None of the values in this table are measured. The net spin moment per atom and density of states near the Fermi level of these 9 films with (110) faces come from PBE calculations carried out in GPAW.

```
crystal,crystal structure,film,net moment per atom (μB),DOS within 0.2 eV of the Fermi level (states/eV per atom)
Ni5Pt(110),Pmmm,4.2 Å,0.68,1.8
CoNiPt2(110),Pmmm,6.5 Å,0.91,1.4
FeCo3(110),P4/mmm,3.5 Å,2.11,1.3
MnNiSb(110),half-Heusler,4.2 Å,1.34,0.7
MnGaCo2(110),Heusler,4.0 Å,1.57,1.3
Fe(110),fcc,4.9 Å,2.74,0.9
NiAu2Pd(110),P4/mmm,4.1 Å,0.24,1.3
HfGa2Co3(110),–,"12 Å, Hf at the surface",0.01,0.6
CoCu3(110),Fm-3m,6.1 Å,0.41,1.0
```

If we sort the table by net spin moment per atom, Fe(110) comes out on top with 2.74 μB and HfGa2Co3(110) at the bottom with 0.01 μB. If you look for a link between net spin moment per atom and density of states near the Fermi level in these data, you will not find a clear one.